For 7 crystals that contain gallium, the maximum zone-centre phonon frequency without LO shift and minimum optical phonon frequency were computed with PET-OMAD-S using UPET, and the results are given in the table. The mean atomic mass is not a calculated result but follows directly from the chemical formula.

| crystal | structure | max. phonon at Γ, no LO shift (cm⁻¹) | mean atomic mass (u) | min. optical phonon at Γ (cm⁻¹) |
|---|---|---|---|---|
| Ga6PN5 | P3m1 | 676.3 | 43.3 | 61 |
| YScGaN3 | I4mm | 608.9 | 40.9 | -176 |
| AlGa3SbAs3 | Pmm2 | 353.4 | 72.8 | 56 |
| GaIn3Cd2O8 | R-3m | 598.5 | 54.8 | 85 |
| MgGaTe2I | P2/m | 253.2 | 95.2 | 35 |
| Ga3BSbP3 | Pmm2 | 576.5 | 54.3 | 64 |
| GaAlSb2 | R-3m | 208.0 | 85.1 | 69 |

Among these crystals, Ga6PN5 shows the highest maximum zone-centre phonon frequency without LO shift (676.3 cm⁻¹), while GaAlSb2 shows the lowest (208.0 cm⁻¹). Across the table, the maximum zone-centre phonon frequency without LO shift is usually lower where the mean atomic mass is higher. Against this tendency, the maximum zone-centre phonon frequency without LO shift of Ga6PN5 is higher than that of YScGaN3, 676.3 cm⁻¹ as opposed to 608.9 cm⁻¹, even though Ga6PN5 has the higher mean atomic mass of the two (43.3 u as opposed to 40.9 u). By convention, imaginary phonon frequencies are listed in the table as negative numbers. A structure with such a frequency is not stable in this form.